**Calculated values of density of states near the Fermi level and defect formation energy for point defects in crystals that contain molybdenum**

The table below gives the density of states near the Fermi level and defect formation energy for 7 point defects in crystals that contain molybdenum. All values were obtained from PBE+D3(BJ) calculations carried out in GPAW.

| crystal | crystal structure | defect | DOS within 0.4 eV of the Fermi level (states/eV per atom) | defect formation energy (eV) |
|---|---|---|---|---|
| MoAs2 | I4/mmm | B interstitial, cell of 28 atoms | 0.64 | 3.8 |
| TaMoSe2S2 | P3m1 | S vacancy (next to 3 Mo), cell of 23 atoms | 0.46 | 3.7 |
| TiMoSe3S | P3m1 | Se vacancy (site 5 of 6), cell of 35 atoms | 0.36 | 3.3 |
| NbWMo2S8 | P3m1 | S vacancy (site 4 of 8), cell of 35 atoms | 0.21 | 2.9 |
| ReMoS4 | Pmma | Re-on-Mo antisite, cell of 24 atoms | 0.41 | 1.5 |
| TaWMo2Se8 | P-6m2 | W-on-Mo antisite, cell of 36 atoms | 0.20 | 0.3 |
| NbW2MoS8 | P3m1 | Nb-on-W antisite (site 2 of 2), cell of 36 atoms | 0.26 | -0.7 |

- With a density of states near the Fermi level of 0.64 states/eV per atom, the B interstitial in MoAs2 stands at the upper end of the range, while the W-on-Mo antisite in TaWMo2Se8, at 0.20 states/eV per atom, marks the lower end.
- For the majority of entries, a crystal whose defect formation energy is higher than that of another also has a higher density of states near the Fermi level.
- This trend is not without exceptions. The Se vacancy in TiMoSe3S has a higher defect formation energy than the Re-on-Mo antisite in ReMoS4 (3.3 eV against 1.5 eV), yet its density of states near the Fermi level is lower (0.36 states/eV per atom against 0.41 states/eV per atom).
- Averaged over the 3 crystals that contain tungsten, the density of states near the Fermi level is 0.22 states/eV per atom, against 0.47 states/eV per atom for the others.

The defects are neutral, and their energies refer to atoms exchanged with the pure elements.